Crystals of three elements: calculated mean nearest-neighbour distance, density, c-axis phonon-limited hole mobility at 300 K and band gap

Calculations with r2SCAN in VASP supply the mean nearest-neighbour distance, density, c-axis phonon-limited hole mobility at 300 K and band gap of the 9 crystals of three elements gathered in the following table. Mobilities combine HSE06 bands (VASP) with GGA electron–phonon couplings (Quantum ESPRESSO).

| crystal | structure | mean nearest-neighbour distance (Å) | density (g/cm³) | c-axis phonon-limited hole mobility at 300 K (cm²/(V s)) | band gap (eV) |
|---|---|---|---|---|---|
| BeSiN2 | I-42d | 1.75 | 3.24 | 69 | 4.2 |
| AlInP2 | I-42d | 2.42 | 3.70 | 116 | 2.0 |
| InAlN2 | I-42d | 1.96 | 5.54 | 53 | 1.8 |
| SrMg2P2 | P-3m1 | 2.70 | 2.84 | 43 | 1.8 |
| ZrSO | P4/nmm | 2.38 | 5.59 | 75 | 1.2 |
| Ti2CN4 | P-3m1 | 1.65 | 3.69 | 34 | 1.1 |
| Ga2BP3 | I-4m2 | 2.20 | 3.93 | 639 | 0.9 |
| ScInN2 | P4/nmm | 2.25 | 6.45 | 3 | 0.9 |
| ScAlN2 | P4/nmm | 2.01 | 4.14 | 103 | 0.6 |

Here the c-axis phonon-limited hole mobility at 300 K and the mean nearest-neighbour distance appear to vary independently of each other.